The values in the table below are the density of states near the Fermi level and formation energy of 12 crystals that contain iron, calculated with PBE using the unnamed code. Unlike the other columns, the mean atomic mass was not calculated but simply taken from the formula.

| crystal | structure | mean atomic mass (u) | DOS within 0.2 eV of the Fermi level (states/eV per atom) | formation energy (eV/atom) |
|---|---|---|---|---|
| FePd | CsCl type | 81.1 | 1.4 | 0.0674 |
| Fe3Pt | Cu3Au type | 90.7 | 1.1 | -0.0691 |
| Fe4Co3Pd | P4/mmm | 63.3 | 0.9 | -0.0003 |
| FeCo2Ni | Pmm2 | 58.1 | 0.8 | -0.0134 |
| MnFe2Pt | Pmm2 | 90.4 | 0.8 | -0.0450 |
| Mn3FeSb4 | P2/m | 88.5 | 0.8 | 0.0086 |
| ZrTiFe2H2 | Amm2 | 42.1 | 0.8 | -0.1963 |
| FeMoSbP | Pm | 76.1 | 0.8 | -0.1478 |
| FeNiB2 | I-4m2 | 34.0 | 0.6 | -0.3140 |
| SrHfFe2O6 | P4/mmm | 47.4 | 0.5 | -1.9154 |
| GaInFeO4 | R3m | 43.5 | 0.4 | -1.4388 |
| KTi2FeO6 | P4/mmm | 28.7 | 0.2 | -2.0697 |

The density of states near the Fermi level ranges from 0.2 states/eV per atom for KTi2FeO6 up to 1.4 states/eV per atom for FePd. The formation energy and the density of states near the Fermi level broadly go together here, so that a higher formation energy usually comes with a higher density of states near the Fermi level. Not every pair fits, though. Mn3FeSb4 has a formation energy of 0.0086 eV/atom and Fe3Pt one of -0.0691 eV/atom, so Mn3FeSb4 is the one with the higher formation energy, and still its density of states near the Fermi level of 0.8 states/eV per atom is lower than the 1.1 states/eV per atom of Fe3Pt. Among the crystals that contain oxygen, of which there are 3, the mean density of states near the Fermi level comes to 0.4 states/eV per atom. The other crystals have a mean of 0.9 states/eV per atom.